The table below lists the density, mean nearest-neighbour distance and minimum direct gap of 14 crystals of space group P4/mmm, as calculated with LAK in VASP. Of the quantities listed, only the mean atomic mass is independent of the calculations, since it is fixed by the formula.

| crystal | density (g/cm³) | mean nearest-neighbour distance (Å) | minimum direct gap (eV) | mean atomic mass (u) |
|---|---|---|---|---|
| BaHf2PbO6 | 9.125 | 2.26 | 4.32 | 79.75 |
| BaSrHf2O6 | 7.808 | 2.25 | 4.48 | 67.79 |
| SrSn2PbO6 | 7.566 | 2.22 | 3.36 | 62.82 |
| BaHfAl2O6 | 7.295 | 2.00 | 3.06 | 46.58 |
| Ba2HfTiO6 | 7.092 | 2.20 | 2.46 | 59.70 |
| W2TeO9 | 6.451 | 1.90 | 2.16 | 53.27 |
| Sr2ZrHfO6 | 6.272 | 2.24 | 4.50 | 54.09 |
| W3MoO12 | 6.258 | 1.91 | 0.67 | 52.47 |
| K2TaNbO6 | 5.739 | 2.17 | 2.49 | 44.80 |
| Sr2NbInO6 | 5.580 | 2.18 | 2.14 | 47.90 |
| ScGaN2 | 5.474 | 2.21 | 0.81 | 35.67 |
| Sr2NbAlO6 | 5.220 | 2.10 | 1.44 | 39.11 |
| Sr2ScNbO6 | 4.918 | 2.16 | 1.33 | 40.91 |
| Na2ClF | 2.405 | 2.57 | 6.19 | 25.11 |

Na2ClF stands at the upper end of the range, with a minimum direct gap of 6.19 eV, and W3MoO12 at the lower end, with 0.67 eV. A larger minimum direct gap is, for the most part, accompanied by a larger mean nearest-neighbour distance. One departure concerns BaHfAl2O6 and ScGaN2. With a minimum direct gap of 3.06 eV, BaHfAl2O6 exceeds ScGaN2 (0.81 eV), while its mean nearest-neighbour distance, at 2.00 Å, is smaller than that of ScGaN2, at 2.21 Å. Another such case is that of W2TeO9 and Sr2ScNbO6. The minimum direct gap of W2TeO9, 2.16 eV, is larger than that of Sr2ScNbO6, 1.33 eV, whereas the mean nearest-neighbour distance of W2TeO9 (1.90 Å) is smaller than that of Sr2ScNbO6 (2.16 Å). The mean minimum direct gap is 3.76 eV among the 5 crystals that contain hafnium and 2.29 eV among those that do not.